## Results for crystals of space group I4/m that contain tellurium: density and mean nearest-neighbour distance

The table below lists the density and mean nearest-neighbour distance of 14 crystals of space group I4/m that contain tellurium, which we calculate with r2SCAN in the unnamed code. We take the mean atomic mass directly from the formula rather than from the calculations.

| crystal | density (g/cm³) | mean nearest-neighbour distance (Å) | mean atomic mass (u) |
|---|---|---|---|
| Hf5Te4 | 10.7 | 2.93 | 155.9 |
| CuPb2TeO6 | 9.0 | 2.09 | 70.2 |
| CdPb4Te5 | 7.8 | 3.13 | 157.9 |
| Ag4TeSe5 | 7.3 | 2.74 | 95.4 |
| Y5AuTe4 | 6.6 | 2.96 | 115.2 |
| Sr2NiTeO6 | 6.1 | 2.07 | 45.8 |
| Tl2TeS4 | 5.6 | 2.60 | 94.9 |
| Ga2Te5 | 5.6 | 2.71 | 111.1 |
| Sc5GeTe4 | 5.4 | 2.77 | 80.8 |
| MoTeO6 | 5.1 | 1.89 | 39.9 |
| Al2Te5 | 4.9 | 2.70 | 98.9 |
| Sr5TeSe4 | 4.5 | 3.11 | 88.2 |
| Al2TeSe4 | 4.4 | 2.47 | 71.1 |
| In2TeS4 | 4.3 | 2.53 | 69.4 |

- The mean nearest-neighbour distance is largest for CdPb4Te5, at 3.13 Å, and smallest for MoTeO6, at 1.89 Å.
- The table shows a general tendency for the mean nearest-neighbour distance to increase along with the mean atomic mass, although not in every case.
- Compared with Sr5TeSe4, Ga2Te5 has a higher mean atomic mass, 111.1 u against 88.2 u, but a mean nearest-neighbour distance that is smaller, 2.71 Å against 3.11 Å.
- Likewise, Al2Te5 has a higher mean atomic mass than Sc5GeTe4 (98.9 u versus 80.8 u) and still has a mean nearest-neighbour distance that is smaller, with 2.70 Å against 2.77 Å.